Worked example: mean nearest-neighbour distance and density of crystals of two elements

Here are 10 crystals of two elements together with their mean nearest-neighbour distance and density. These values are calculated, not measured: the method is EAM, and the program is LAMMPS 22 Jul 2025. Note the difference in kind here: the mean atomic mass comes from the formula alone, not from the calculations.

```
crystal             mean nearest-neighbour distance (Å)  density (g/cm³)  mean atomic mass (u)
TaCo (CsCl type)                                  2.639             14.1                   120
TaAl5 (P6_322)                                    2.851              5.2                    53
Zr2Ti3 (Cm)                                       2.950              5.5                    65
Al3Pt (Cu3Au type)                                2.793              7.4                    69
Re2W5 (C2/m)                                      2.663             20.4                   185
AgPt (CsCl type)                                  2.747             15.8                   151
CoPd (Cmmm)                                       2.577             10.4                    83
Co3Mo (P6_3/mmc)                                  2.566              9.3                    68
TiPt (CsCl type)                                  2.787             12.1                   121
Ag3Au (C2/m)                                      2.846             12.8                   130
```

The highest density in the table belongs to Re2W5 (20.4 g/cm³). The lowest belongs to TaAl5 (5.2 g/cm³). There is a clear tendency here: where the density is higher, the mean atomic mass is usually higher too. An exception appears with TaCo and TiPt. Although TaCo has the higher density (14.1 g/cm³ against 12.1 g/cm³), its mean atomic mass of 120 u is lower than the 121 u of TiPt. Why is TiPt less dense than TaCo when its atoms are heavier? Its volume per atom of 16.7 Å³ is enough larger than the 14.1 Å³ of TaCo to outweigh the extra mass.